## Computed values: densities of states near the Fermi level of crystals of the NiAs type that contain selenium

This table holds calculated densities of states near the Fermi level for 7 crystals of the NiAs type that contain selenium. The method was LDA, run in Elk. All structures had first been relaxed with PBEsol. The mean atomic mass comes from the formula alone. No calculation is needed for it.

| crystal | mean atomic mass (u) | DOS within 0.2 eV of the Fermi level (states/eV per atom) |
|---|---|---|
| CdSe | 95.7 | 0.1 |
| ZnSe | 72.2 | 0.2 |
| PdSe | 92.7 | 0.5 |
| TiSe | 63.4 | 0.6 |
| CoSe | 69.0 | 0.9 |
| FeSe | 67.4 | 1.1 |
| VSe | 65.0 | 1.1 |

Crystals with a higher density of states near the Fermi level mostly have a lower mean atomic mass. Check FeSe and TiSe for yourself. FeSe has the higher density of states near the Fermi level (1.1 states/eV per atom, against 0.6 states/eV per atom for TiSe), yet its mean atomic mass (67.4 u) is higher than that of TiSe (63.4 u).